Crystals of space group P-4m2 that contain arsenic: band gaps

The following table collects the calculated band gaps of 8 crystals of space group P-4m2 that contain arsenic. The calculations were carried out in GPAW at the RPBE level. The crystal structures had previously been relaxed with PBEsol. Mean atomic masses are included for reference. They are fixed by the formula and are not calculated quantities.

```
crystal,band gap (eV),mean atomic mass (u)
GaSbAs2,0.000,85.33
In3AgAs2Se2,0.000,95.01
In3CuAs2Se2,0.000,89.47
In3AuAs2Se2,0.000,106.15
Ga3InAs4,0.306,77.96
GaBAs2,0.531,57.59
LiIn3As2Se2,0.537,82.40
GaAlAs2,1.211,61.64
```

A higher mean atomic mass goes, as a rule, with a smaller band gap. Of LiIn3As2Se2 and Ga3InAs4, it is LiIn3As2Se2 that has the higher mean atomic mass (82.40 u, against 77.96 u for Ga3InAs4). Its band gap, however, is larger: 0.537 eV against 0.306 eV. A mean band gap of 0.169 eV is found for the 5 crystals that contain indium, and one of 0.581 eV for the rest.